Computed defect formation energy, outward shift of the neighbours and maximum shift of a host atom for point defects in crystals that contain sulfur

Here are the defect formation energy, outward shift of the neighbours and maximum shift of a host atom I calculated for 7 point defects in crystals that contain sulfur, using PBE+D3(BJ) as implemented in GPAW 26.7.0.

```
crystal   crystal structure                                                                defect  defect formation energy (eV)  mean outward shift of neighbours (Å)  max. shift of a host atom (Å)
Al8Se5S3               P3m1                            Al vacancy (site 5 of 8), cell of 47 atoms                           2.6                                -0.673                            1.2
ZrSeS                 P-6m2                                           S vacancy, cell of 23 atoms                           2.0                                 0.265                            1.1
HfSeS                 P-6m2                           Hf vacancy (next to 6 Se), cell of 23 atoms                           5.1                                -0.234                            0.5
WMoSe2S2               P3m1                      Se-on-W antisite (next to 6 S), cell of 36 atoms                           5.5                                 0.119                            0.2
SnSeS                  P3m1                      Sn-on-S antisite (site 1 of 2), cell of 24 atoms                           1.5                                 0.020                            0.1
PtS2              CdI2 type                                    S-on-Pt antisite, cell of 27 atoms                           0.6                                 0.090                            0.1
WMoS4                 P-6m2  Mo vacancy, +3% biaxial strain in the (0001) plane, cell of 23 atoms                           6.8                                 0.031                            0.1
```

No crystal in the table has an outward shift of the neighbours above that of the S vacancy in ZrSeS, which is 0.265 Å, or below that of the Al vacancy in Al8Se5S3, which is -0.673 Å. The outward shift of the neighbours and the maximum shift of a host atom do not seem to be connected in any obvious way here. All defects here are neutral, with energies given for atoms exchanged with the pure elements.